For 15 crystals that contain titanium, net spin moments per atom were computed with GPAW 26.7.0 at the PBE level and are collected below. Prior to these calculations, the geometries were relaxed using PBEsol. Unlike the other columns, the mean atomic mass comes from the formula alone.

| crystal | mean atomic mass (u) | net moment per atom (μB) |
|---|---|---|
| HfTiTa2O8 (Immm) | 59.7 | 0.09 |
| TiTaCo2 (P4/mmm) | 86.7 | 0.58 |
| Sr2TiMnO6 (P4/mmm) | 37.4 | 0.30 |
| TiGa3O6 (R3) | 35.3 | 0.09 |
| TiRuPb2O6 (I4/m) | 65.9 | 0.20 |
| TiFe2BiO6 (R3) | 46.5 | 0.01 |
| TiSi2SnC2 (P3m1) | 41.1 | 0.05 |
| TiOF (R-3m) | 27.6 | 0.33 |
| HfTi2NbO8 (Cmm2) | 41.3 | 0.07 |
| SrTi3O6 (R32) | 32.7 | 0.20 |
| TiAlBi2O6 (Amm2) | 58.9 | 0.04 |
| TiVFe2 (P4/mmm) | 52.6 | 0.17 |
| TiTaNbVSe8 (P-1) | 83.7 | 0.19 |
| HfTi2N3 (R32) | 52.7 | 0.19 |
| TiAl2BiO6 (P4/mmm) | 40.7 | 0.10 |

Net spin moments per atom range from 0.01 μB for TiFe2BiO6 to 0.58 μB for TiTaCo2. Within this table, net spin moment per atom gives little indication of mean atomic mass. Crystals that contain bismuth (3 in total) have a mean net spin moment per atom of 0.05 μB, against 0.20 μB for the others.